Band gaps across crystals of three elements

For 14 crystals of three elements I calculated the band gaps with PBEsol, using the unnamed plane-wave code. The results are in the table below. The mean atomic mass is not a calculated result. It follows from the formula.

| crystal | mean atomic mass (u) | band gap (eV) |
|---|---|---|
| Na2CrO4 (Cmcm) | 23.1 | 2.81 |
| RbAlF4 (P4/mmm) | 31.4 | 6.97 |
| Ti3AlC (Pm-3m) | 36.5 | 0.00 |
| Ti3GeC2 (P6_3/mmc) | 40.0 | 0.00 |
| CaMn2P2 (P-3m1) | 42.4 | 0.00 |
| K3SBr (Pm-3m) | 45.9 | 1.71 |
| SrSnO3 (I4/mcm) | 50.9 | 1.88 |
| Nb2AlC (P6_3/mmc) | 56.2 | 0.00 |
| LaOF (P4/nmm) | 58.0 | 4.61 |
| ZrNBr (Pmmn) | 61.7 | 1.74 |
| CsNbN2 (Fd-3m) | 63.5 | 1.69 |
| GaGeTe (R-3m) | 90.0 | 0.12 |
| Tl3AsS4 (Pnma) | 102.0 | 1.44 |
| YIr2Si2 (I4/mmm) | 105.9 | 0.00 |

For the crystals that contain carbon, 3 in all, the band gap averages 0.00 eV. For the remaining ones it averages 2.09 eV. Band gap does not follow mean atomic mass in any obvious way in these data.

I expect the PBEsol band gaps to be on the small side, since PBEsol usually gives smaller gaps than measurement.